**Calculated electron affinity and ionisation energy for films with (11-20) faces**

Below are 17 films with (11-20) faces with their electron affinity and ionisation energy, each calculated with LDA using SIESTA.

| crystal | crystal structure | film | electron affinity (eV) | ionisation energy (eV) |
|---|---|---|---|---|
| MgZnSeS(11-20) | P3m1 | 4.0 Å | 3.17 | 6.49 |
| Mg4Se3S(11-20) | R3m | 8.2 Å | 3.49 | 6.42 |
| MgCdS2(11-20) | P3m1 | 6.0 Å | 3.62 | 6.36 |
| ZnSe(11-20) | wurtzite | 7.9 Å | 3.65 | 6.04 |
| MgCdTe2(11-20) | P3m1 | 9.1 Å | 3.65 | 5.82 |
| Zn2TeSe(11-20) | R3m | 6.2 Å | 3.90 | 5.63 |
| Ge3Sn(11-20) | P3m1 | 4.2 Å, H-capped | 2.85 | 5.44 |
| Ga3As2P(11-20) | P3m1 | 3.9 Å | 3.78 | 5.39 |
| ZnSiN2(11-20) | P3m1 | 9.1 Å | 4.02 | 5.27 |
| CdSnAs2(11-20) | R-3m | 4.0 Å | 4.11 | 5.11 |
| NaTlF2(11-20) | R-3m | 7.0 Å | 2.22 | 5.06 |
| In3As2N(11-20) | P3m1 | 6.0 Å | 4.64 | 4.96 |
| CdGe2Te3(11-20) | – | 13 Å, Cd at the surface | 4.48 | 4.93 |
| GaInSbAs(11-20) | R3m | 6.4 Å | 4.86 | 4.90 |
| VGe2Sb(11-20) | R3m | 3.6 Å | 4.58 | 4.87 |
| Si3C(11-20) | P3m1 | 8.4 Å | 4.64 | 4.70 |
| VTlC2(11-20) | R3m | 7.0 Å | 3.98 | 4.16 |

Where the ionisation energy is higher, the electron affinity is mostly smaller. ZnSe(11-20) runs against this: its ionisation energy is higher than that of NaTlF2(11-20) (6.04 eV against 5.06 eV), but its electron affinity is larger (3.65 eV against 2.22 eV).